**Debye temperature and linear thermal expansion coefficient at 300 K for crystals of space group P6_3/mmc that contain oxygen**

Each row is one of 10 crystals of space group P6_3/mmc that contain oxygen. The columns hold Debye temperature and linear thermal expansion coefficient at 300 K. The values come from PBEsol calculations run in VASP.

| crystal | elastic Debye temperature (K) | linear thermal expansion at 300 K (×10⁻⁶/K) |
|---|---|---|
| LiO | 783 | 24 |
| LiNbO2 | 679 | 11 |
| KNbO2 | 600 | 9 |
| AlInO3 | 596 | 5 |
| GaInO3 | 498 | 6 |
| ScInO3 | 480 | 6 |
| GaCuO2 | 473 | 7 |
| InCuO2 | 336 | 4 |
| ScAuO2 | 321 | 5 |
| InAuO2 | 258 | 6 |

The Debye temperature ranges from 258 K for InAuO2 to 783 K for LiO. Where the linear thermal expansion coefficient at 300 K is larger, the Debye temperature is usually higher too.

GaCuO2 and AlInO3 are one exception to this. The linear thermal expansion coefficient at 300 K of GaCuO2 is larger (7 ×10⁻⁶/K against 5 ×10⁻⁶/K). Its Debye temperature is lower (473 K against 596 K). A further case runs against the tendency. For InAuO2, the linear thermal expansion coefficient at 300 K is 6 ×10⁻⁶/K, and for InCuO2 it is 4 ×10⁻⁶/K. The Debye temperature of InAuO2 is lower, at 258 K compared to 336 K for InCuO2.